The refractive index and minimum direct gap of 6 crystals that contain hydrogen are given below. These values come from calculations with LDA in Quantum ESPRESSO. The crystal structures were relaxed beforehand with PBEsol.

```
crystal  structure  long-wavelength refractive index  minimum direct gap (eV)
KH       rock salt                             1.710                      3.1
CsKH2F4       I422                             1.434                      6.2
RbH      rock salt                             1.747                      2.5
LiH      rock salt                             2.205                      2.6
CsKHCl        P4mm                             1.641                      3.0
CsH      rock salt                             1.842                      1.9
```

Compare any two crystals in the table. In most cases, the one with the higher refractive index has the smaller minimum direct gap. An exception to the trend: KH has a higher refractive index than CsKHCl (1.710 against 1.641), but a larger minimum direct gap (3.1 eV against 3.0 eV). The mean refractive index depends on the group. It is 1.595 for the 3 crystals that contain potassium. It is 1.931 for those that do not.